The following table summarizes the interlayer binding energy and mean nearest-neighbour distance calculated for 8 sheets that contain selenium, where every calculation used LDA in VASP 6.6.1.

```
crystal                               form  binding energy of the two layers (J/m²)  mean nearest-neighbour distance (Å)
WSeS                   parallel, S over Se                                    0.081                                2.434
Bi2Te2Se           turned 180°, Te over Se                                    0.106                                2.992
Sb2TeSe2              parallel, Se over Se                                    0.115                                2.848
WSe2                   parallel, Se over W                                    0.200                                2.513
MoSe2                 parallel, Se over Mo                                    0.211                                2.506
PtSe2     turned 180°, Se over a deeper Se                                    0.268                                2.492
NbSeS           parallel, Se over a hollow                                    0.305                                2.497
PbSe            parallel, Pb over a hollow                                    0.313                                2.794
```

The largest mean nearest-neighbour distance in the table is found for Bi2Te2Se, at 2.992 Å, and the smallest for WSeS, at 2.434 Å. Within this table, the mean nearest-neighbour distance and the interlayer binding energy show no clear relation to each other. A similar mean nearest-neighbour distance, 2.513 Å for WSe2 and 2.497 Å for NbSeS, does not imply a similar interlayer binding energy: the values are 0.200 J/m² and 0.305 J/m².